Crystals of two elements: effective electron mass and minimum direct gap

The table lists effective electron mass and minimum direct gap for 12 crystals of two elements, calculated with PBE in Elk. The calculations use structures relaxed earlier with PBEsol.

```
crystal     structure  electron mass (mₑ)  minimum direct gap (eV)
RbF         rock salt               0.472                    5.891
NaCl        rock salt               0.397                    5.194
HfO2         P4_2/nmc               0.817                    4.790
Li2S     antifluorite               0.400                    4.378
MgSe         wurtzite               0.197                    2.664
MgTe         wurtzite               0.175                    2.505
Na2Te    antifluorite               0.216                    2.114
BaTe        rock salt               0.364                    1.901
Cs3Bi           Fm-3m               0.132                    0.919
PbTe        rock salt               0.130                    0.715
CdSe         wurtzite               0.066                    0.651
ZrSe2        P4_2/nmc               0.106                    0.509
```

As a tendency, effective electron mass is larger in crystals whose minimum direct gap is larger. Against the tendency: minimum direct gap 2.664 eV for MgSe and 1.901 eV for BaTe, effective electron mass 0.197 mₑ and 0.364 mₑ. The effective electron mass of MgSe is thus smaller despite its larger minimum direct gap. Crystals that contain selenium (3 of them) average 0.123 mₑ in effective electron mass. The remaining crystals average 0.345 mₑ. The largest effective electron mass belongs to HfO2, at 0.817 mₑ. The smallest belongs to CdSe, at 0.066 mₑ.